Data for films with (100) faces: density of states near the Fermi level and work function

This table contains calculated density of states near the Fermi level and work function for 6 films with (100) faces. Method: PBEsol. Code: GPAW. Structures: relaxed with PBE prior to these calculations.

| crystal | crystal structure | film | DOS within 0.2 eV of the Fermi level (states/eV per atom) | work function (eV) |
|---|---|---|---|---|
| Ni3Si2Ge(100) | – | 8 Å, Ge at the surface | 0.56 | 4.8 |
| InBi(100) | P4/nmm | 7.5 Å | 0.57 | 4.1 |
| TiSi2(100) | Fddd | 6.0 Å | 0.69 | 4.0 |
| TiTaSi2(100) | – | 7 Å, Ti at the surface | 0.72 | 4.2 |
| Hf4CN(100) | Cmmm | 7.6 Å | 0.83 | 3.7 |
| TiCu(100) | P4/nmm | 4.7 Å | 1.14 | 3.7 |

Extremes of density of states near the Fermi level: maximum 1.14 states/eV per atom (TiCu(100)), minimum 0.56 states/eV per atom (Ni3Si2Ge(100)). A larger work function mostly goes with a lower density of states near the Fermi level in these crystals.

A deviation: TiTaSi2(100) has work function 4.2 eV and density of states near the Fermi level 0.72 states/eV per atom, while InBi(100) has work function 4.1 eV and density of states near the Fermi level 0.57 states/eV per atom. Although the work function of TiTaSi2(100) is larger, its density of states near the Fermi level is higher. Within the table, the 3 crystals that contain titanium show a mean density of states near the Fermi level of 0.85 states/eV per atom, compared with 0.65 states/eV per atom for those that do not.